Minimum optical phonon frequency, maximum zone-centre phonon frequency without LO shift and volume per atom for a set of crystals of four elements

Below, 11 crystals of four elements are listed together with their minimum optical phonon frequency, maximum zone-centre phonon frequency without LO shift and volume per atom. All values were computed in UPET with PET-OMat-S.

```
crystal              min. optical phonon at Γ (cm⁻¹)  max. phonon at Γ, no LO shift (cm⁻¹)  volume per atom (Å³)
MnNiC2O6 (R-3)                                 174.6                               1391.08                10.033
NbWSiC (Pmm2)                                  117.2                                572.60                13.800
Ti2TaNbRu4 (P4/mmm)                            116.2                                259.31                15.339
HfTi2NbO8 (Cmm2)                               103.1                                730.06                11.623
PtIrSiGe (P2_1/m)                               66.2                                396.86                15.693
Ta2Nb3CN4 (I4/mmm)                              58.1                                679.83                11.096
CdHgTeS (P2)                                    16.6                                274.25                28.305
InTlCo2Cu2 (P-6m2)                             -46.4                                208.73                15.068
ZnPb2SeS2 (P-3m1)                              -53.0                                230.54                24.074
CaZrSi2As2 (Imm2)                              -57.8                                324.80                20.894
Ta2MoSiO8 (P-4m2)                             -171.4                                689.85                10.624
```

No crystal in the table exceeds the volume per atom of CdHgTeS (28.305 Å³), and none falls below that of MnNiC2O6 (10.033 Å³). A higher maximum zone-centre phonon frequency without LO shift is, for most entries, accompanied by a smaller volume per atom. This does not apply to every pair. CdHgTeS has a higher maximum zone-centre phonon frequency without LO shift than InTlCo2Cu2 (274.25 cm⁻¹ and 208.73 cm⁻¹) and nevertheless a larger volume per atom (28.305 Å³ and 15.068 Å³). Among the entries, 3 crystals contain oxygen. Their mean volume per atom is 10.760 Å³, against 18.034 Å³ for the rest of the table. The table reports imaginary phonon frequencies with a negative sign. Their presence indicates that the structure as given is not a stable one. Calculations of this kind do not show whether all of these crystals can be made, and some of them exist only on paper.